Calculated minimum direct gaps for crystals of two elements

This table gives calculated values of the minimum direct gaps for 11 crystals of two elements, obtained with WC in Elk 10.4.9. Before these calculations, the structures had been relaxed with a different method, r2SCAN. The mean atomic mass is obtained from the formula alone and is not an outcome of the calculations.

```
crystal               mean atomic mass (u)  minimum direct gap (eV)
CaF2 (P-62m)                            26                     6.98
SiO2 (rutile)                           20                     5.51
ZrO2 (P4_2/nmc)                         41                     4.12
NaI (rock salt)                         75                     3.55
SbF3 (Fm-3m)                            45                     3.52
BP (zinc blende)                        21                     3.40
MgTe (wurtzite)                         76                     2.35
MgTe (zinc blende)                      76                     2.29
Rb2Se (antifluorite)                    83                     2.13
SnO2 (P4_2/nmc)                         50                     1.13
PbTe (P6_3/mmc)                        167                     1.08
```

The minimum direct gap is largest for CaF2 (6.98 eV) and smallest for PbTe (1.08 eV). There is a general tendency for the mean atomic mass to be lower where the minimum direct gap is larger. Compare MgTe (wurtzite) (minimum direct gap 2.35 eV, mean atomic mass 76 u) with SnO2 (minimum direct gap 1.13 eV, mean atomic mass 50 u). The minimum direct gap is larger for MgTe (wurtzite), but the mean atomic mass is higher, contrary to the tendency. Likewise, ZrO2 has a larger minimum direct gap than BP (4.12 eV versus 3.40 eV), while the mean atomic mass of ZrO2 is higher (41 u versus 21 u). Of the crystals in the table, 3 contain tellurium. Their mean minimum direct gap is 1.91 eV, against 3.79 eV for the remaining crystals.